# Defect formation energy, outward shift of the neighbours and maximum shift of a host atom of nitrogen vacancies

The following table gives calculated defect formation energy, outward shift of the neighbours and maximum shift of a host atom for 10 nitrogen vacancies. The calculations used PBEsol and were carried out in VASP 6.6.1.

\begin{tabular}{lrrrrr}
\hline
crystal & crystal structure & defect & defect formation energy (eV) & mean outward shift of neighbours (Å) & max. shift of a host atom (Å) \\
\hline
TaNb2N3 & P-6m2 & N vacancy (next to 6 Nb), cell of 23 atoms & 4.877 & 0.012 & 0.01 \\
HfTi4N5 & C2/m & N vacancy (next to 1 Hf and 5 Ti), cell of 29 atoms & 3.031 & 0.071 & 0.09 \\
Ga3In2N5 & C2 & N vacancy (site 1 of 3), cell of 29 atoms & 2.877 & -0.001 & 0.30 \\
YSc3InN5 & Cm & N vacancy (next to 4 Sc and 2 Y), cell of 29 atoms & 3.825 & 0.086 & 0.13 \\
TaNb5N6 & Pmm2 & N vacancy (site 1 of 4), cell of 23 atoms & 5.011 & 0.014 & 0.03 \\
Si2GeN4 & R3m & N vacancy (site 3 of 4), cell of 27 atoms & 4.385 & -0.009 & 0.19 \\
Ta3Nb2CN4 & P3m1 & N vacancy (site 4 of 4), cell of 39 atoms & 4.338 & 0.019 & 0.02 \\
Hf8N5 & P-4m2 & N vacancy (site 1 of 4), cell of 25 atoms & 4.185 & 0.038 & 0.08 \\
Al3Ga3PN5 & P3m1 & N vacancy (site 5 of 5), cell of 35 atoms & 3.385 & -0.083 & 0.09 \\
GaAl3N4 & Pm-3m & N vacancy (next to 6 Al), cell of 31 atoms & 5.864 & 0.029 & 0.03 \\
\hline
\end{tabular}

Of the crystals listed, the N vacancy in Ga3In2N5 has the largest maximum shift of a host atom (0.30 Å) and the N vacancy in TaNb2N3 has the smallest maximum shift of a host atom (0.01 Å). In most rows, a higher defect formation energy is paired with a smaller maximum shift of a host atom. Treat this as a tendency, not a rule. When the N vacancy in Si2GeN4 and the N vacancy in HfTi4N5 are compared, the tendency is reversed: the N vacancy in Si2GeN4 has the higher defect formation energy, 4.385 eV against 3.031 eV, yet its maximum shift of a host atom is larger, 0.19 Å against 0.09 Å. A second exception is the N vacancy in GaAl3N4, which has a higher defect formation energy than the N vacancy in TaNb2N3 (5.864 eV against 4.877 eV), yet its maximum shift of a host atom is larger than that of the N vacancy in TaNb2N3 (0.03 Å against 0.01 Å). The N vacancy in Si2GeN4 and the N vacancy in Ta3Nb2CN4 are close in defect formation energy, at 4.385 eV and 4.338 eV, while their maximum shift of a host atom differs noticeably: 0.19 Å for the N vacancy in Si2GeN4, 0.02 Å for the N vacancy in Ta3Nb2CN4. All defects here are neutral. Their energies refer to atoms exchanged with the pure elements.